## Point defects in crystals that contain oxygen: change in volume per atom and distance to the site's neighbours

This table holds calculated values of change in volume per atom and distance to the site's neighbours for 8 point defects in crystals that contain oxygen. The calculations used PET-MAD-S 1.6+D3(BJ) and were run in UPET 0.3.1.

| crystal | crystal structure | defect | change in volume (%) | mean distance to neighbours (Å) |
|---|---|---|---|---|
| SnSiO4 | Cmmm | 25% F, +1% biaxial strain in the (001) plane | 8.1 | 1.950 |
| ZrHfTi2O8 | Cm | 16.7% Pd | 0.5 | 2.005 |
| WMoO4 | P-6m2 | Ta-doped, +2% biaxial strain in the (0001) plane, cell of 24 atoms | 0.0 | 2.077 |
| Ta2O5 | Pmmn | 6.25% Sb | −0.1 | 1.980 |
| Mg2ZnO3 | P3m1 | 8.33% Al | −0.9 | 1.799 |
| AlInCdO4 | R3m | Si-doped, cell of 28 atoms | −1.0 | 1.766 |
| InGaZnO4 | R3m | 14.3% Si | −1.0 | 1.753 |
| ZnGa2O4 | spinel | B-doped, cell of 56 atoms | −2.2 | 1.573 |

Of all entries, Ta-doped WMoO4 has the largest distance to the site's neighbours, 2.077 Å, and B-doped ZnGa2O4 the smallest, 1.573 Å. As the change in volume per atom grows, the distance to the site's neighbours tends to grow with it, though not in every case. Compare SnSiO4 with 25% F and Ta-doped WMoO4: the change in volume per atom is 8.1 % for SnSiO4 with 25% F and 0.0 % for Ta-doped WMoO4, while the distance to the site's neighbours is 1.950 Å and 2.077 Å. Against the tendency, the distance to the site's neighbours of SnSiO4 with 25% F is smaller. The mean distance to the site's neighbours is 1.708 Å for the 3 crystals that contain zinc and 1.956 Å for the remaining ones.